**The minimum direct gap, lattice parameter a and effective hole mass of crystals of space group P3m1 that contain nitrogen**

For 11 crystals of space group P3m1 that contain nitrogen, the minimum direct gap, lattice parameter a and effective hole mass were calculated with PBE, using VASP 6.6.1. The table collects the results.

```
crystal,minimum direct gap (eV),a (Å),hole mass (mₑ)
YAl5N6,2.7,3.22,0.93
YAl7N8,2.7,3.19,1.09
Sc3AlIn2N6,1.5,3.49,0.87
Sc2Al5BN8,2.7,3.17,1.74
Al4GaInN6,1.3,3.21,0.77
InBN2,0.8,3.08,0.35
YAl2Ga3N6,2.0,3.27,0.72
B3P2N,0.6,3.02,0.36
Al5InN6,1.4,3.19,0.79
Al3In5N8,0.3,3.40,0.27
Y5GaN6,0.9,3.98,0.29
```

The largest effective hole mass belongs to Sc2Al5BN8 (1.74 mₑ), the smallest effective hole mass to Al3In5N8 (0.27 mₑ). As a rule, though not without exceptions, a larger minimum direct gap goes with a larger effective hole mass in this table. Compare YAl2Ga3N6 with Al5InN6: a larger minimum direct gap for YAl2Ga3N6 (2.0 eV against 1.4 eV) comes with a smaller effective hole mass (0.72 mₑ against 0.79 mₑ). Y5GaN6 and B3P2N also break the trend. The minimum direct gap of Y5GaN6 is larger (0.9 eV vs. 0.6 eV), but its effective hole mass is smaller (0.29 mₑ vs. 0.36 mₑ). A mean effective hole mass of 0.90 mₑ holds for the 8 crystals that contain aluminium, against 0.33 mₑ for the rest.